# Minimum direct gaps for a set of crystals that contain lead

Below are the minimum direct gaps for 15 crystals that contain lead, calculated with LDA (VWN) as implemented in FLEUR. These calculations start from structures that had already been relaxed with r2SCAN+rVV10. The mean atomic mass in the table is not a calculated result but follows directly from the formula.

```
crystal,structure,minimum direct gap (eV),mean atomic mass (u)
PbSe,Cmcm,0.7,143.1
PbSe,rock salt,0.2,143.1
PbBi2Te4,R-3m,0.5,162.2
Pb2SeS,P4/nmm,0.2,131.4
Pb2TeSe,Pmn2_1,0.4,155.2
PbICl,Pnma,2.6,123.2
CdPbSeS,R3m,1.2,107.7
CdPbO2,P4/nmm,1.6,87.9
PbSb2Te4,R-3m,0.3,137.3
SnPbF4,P4/nmm,3.4,67.0
SnPbSeS,Amm2,0.6,109.2
PbIF,P4/nmm,1.6,117.7
SnPbF4,C222_1,3.1,67.0
Pb4Bi4Te5Se5,Pm,0.5,149.9
Pb3Te2Se,P-3m1,0.5,159.3
```

Splitting the table, the 3 crystals that contain fluorine come to a mean minimum direct gap of 2.7 eV, and the others to 0.8 eV. There is a general tendency for the mean atomic mass to be lower where the minimum direct gap is larger, with some exceptions. This does not hold for PbBi2Te4 and PbSe (rock salt): the minimum direct gap of PbBi2Te4 is larger (0.5 eV compared with 0.2 eV), but its mean atomic mass is higher, 162.2 u against 143.1 u.